Table of interlayer binding energy, band gap, mean nearest-neighbour distance and work function for a set of sheets that contain tellurium

This report covers 10 sheets that contain tellurium. Their interlayer binding energy, band gap, mean nearest-neighbour distance and work function were obtained from PBE+D3(BJ) calculations carried out in GPAW and are given in the following table.

```
crystal	form	binding energy of the two layers (J/m²)	band gap (eV)	mean nearest-neighbour distance (Å)	work function (eV)
TiTe2	parallel, Te over a deeper Te	0.6025	0.000	2.7488	4.82
HfTeS	turned 180°, S over Hf	0.4072	0.000	2.6650	5.25
SnTe2	turned 180°, Te over Te	0.2259	0.000	2.9490	4.99
In2Te3	parallel, Te over In	0.3583	0.000	2.9270	5.27
ZrTe2	turned 180°, Te over Te	0.3210	0.000	2.8862	4.85
Ge2P2Te	parallel, P over Ge	0.5072	0.000	2.4290	4.98
HfTe2	parallel, Te over Hf	0.4268	0.000	2.8750	4.73
VTe2	parallel, Te over V	0.5850	0.000	2.6787	4.55
Tl2GePbTe2	parallel, Te over Tl	0.3637	0.000	2.8142	4.98
PtTe2	turned 180°, Te over Pt	0.6464	0.000	2.6878	4.25
```

Of the crystals in the table, PtTe2 has the highest interlayer binding energy, at 0.6464 J/m², and SnTe2 the lowest, at 0.2259 J/m². Crystals with a larger work function tend to have a lower interlayer binding energy, although the relation is not strict. The comparison of HfTeS with ZrTe2 runs against this tendency. Although the work function of HfTeS is larger, at 5.25 eV compared with 4.85 eV, its interlayer binding energy of 0.4072 J/m² is higher than the 0.3210 J/m² of ZrTe2. A similar departure is observed when In2Te3 is compared with SnTe2. The work function is larger for In2Te3 (5.27 eV) than for SnTe2 (4.99 eV), whereas the interlayer binding energy of In2Te3 (0.3583 J/m²) is higher than that of SnTe2 (0.2259 J/m²). For TiTe2 and ZrTe2, the work functions agree closely, at 4.82 eV and 4.85 eV, whereas the interlayer binding energies, 0.6025 J/m² and 0.3210 J/m², are clearly distinct.